This table gives calculated densities of states near the Fermi level for 9 crystals that contain zirconium. The method is PBEsol, and the program is CP2K 2026.2. The geometries are those obtained by relaxing each crystal with PBE. Mean atomic masses are given by the formula of each crystal and are not results of the calculations.

| crystal | DOS within 0.2 eV of the Fermi level (states/eV per atom) | mean atomic mass (u) |
|---|---|---|
| ZrVW (Imma) | 1.20 | 109 |
| ZrTiFe2H2 (Amm2) | 0.83 | 42 |
| ZrHfNiP (P2_1/m) | 0.71 | 90 |
| ZrHfCo4Si4 (C2/m) | 0.53 | 62 |
| ZrVSi (P4/nmm) | 0.50 | 57 |
| Zr2NbMoC4 (C2/m) | 0.36 | 52 |
| ZrTiSi2Ge2 (F222) | 0.36 | 57 |
| ZrTa4C5 (R-3m) | 0.28 | 88 |
| ZrHfN2 (P-6m2) | 0.26 | 74 |

ZrVW has the highest density of states near the Fermi level in the table, 1.20 states/eV per atom, and ZrHfN2 has the lowest, at 0.26 states/eV per atom. For these crystals, the density of states near the Fermi level and the mean atomic mass appear unrelated.